# Values of formation energy, mean nearest-neighbour distance and density of states near the Fermi level for crystals of space group P3m1

Below are 11 crystals of space group P3m1. Their formation energy, mean nearest-neighbour distance and density of states near the Fermi level come from calculations with SCAN, run in VASP. The mean atomic mass is not a calculated result. It follows directly from the formula of each crystal.

| crystal | formation energy (eV/atom) | mean nearest-neighbour distance (Å) | mean atomic mass (u) | DOS within 0.2 eV of the Fermi level (states/eV per atom) |
|---|---|---|---|---|
| HfSnSO | -1.556 | 2.48 | 86 | 0.71 |
| NbVB | -0.228 | 2.16 | 52 | 0.68 |
| Al3NiCuRu | -0.668 | 2.50 | 51 | 0.49 |
| NbVC | -0.525 | 2.09 | 52 | 0.41 |
| TiNbRuN3 | -0.818 | 2.11 | 47 | 0.31 |
| Al2Cu3Ag | -0.066 | 2.56 | 59 | 0.30 |
| TaNbC | -0.615 | 2.18 | 95 | 0.25 |
| Si3GeSn2 | 0.194 | 2.48 | 66 | 0.23 |
| Ge2Sn5C3 | 0.694 | 2.35 | 77 | 0.17 |
| Ge3C | 0.595 | 2.14 | 57 | 0.17 |
| AlGaBi2 | 0.039 | 2.75 | 129 | 0.04 |

The highest density of states near the Fermi level in this set belongs to HfSnSO, and the lowest density of states near the Fermi level belongs to AlGaBi2. Their values are 0.71 states/eV per atom and 0.04 states/eV per atom. For most crystals here, the density of states near the Fermi level and the formation energy change in opposite directions. A higher density of states near the Fermi level usually comes with a lower formation energy. NbVB and TiNbRuN3 go against this tendency. NbVB has the higher density of states near the Fermi level of the two (0.68 states/eV per atom and 0.31 states/eV per atom), but its formation energy of -0.228 eV/atom is higher than that of TiNbRuN3, which is -0.818 eV/atom. For the density of states near the Fermi level, a mean of 0.19 states/eV per atom holds for the 3 crystals that contain germanium, and a mean of 0.40 states/eV per atom for the others.